For this report I calculated the band gaps of 7 crystals that contain scandium with optB88-vdW, using VASP, and the results are collected in the table. All structures were taken from an earlier relaxation with r2SCAN. The column with the mean atomic mass only depends on the formula, so it is not a calculated result.

```
crystal,band gap (eV),mean atomic mass (u)
ScInCu2O4 (P-3m1),0.8,44
ScAlIn2N4 (I-4m2),0.8,45
Sc2Se3 (Immm),0.7,65
ScGaO3 (Cm),2.9,33
ScAlO3 (Cm),3.1,24
ScInO3 (Cm),2.5,42
Sc4Zn2CuIr (R-3m),0.0,71
```

The mean atomic mass and the band gap mostly move in opposite directions: when the mean atomic mass is higher, the band gap is usually smaller. Of all the crystals in the table, ScAlO3 has the largest band gap (3.1 eV) and Sc4Zn2CuIr the smallest (0.0 eV). If I only take the 4 crystals that contain oxygen, the mean band gap is 2.3 eV. The other crystals give a mean of 0.5 eV.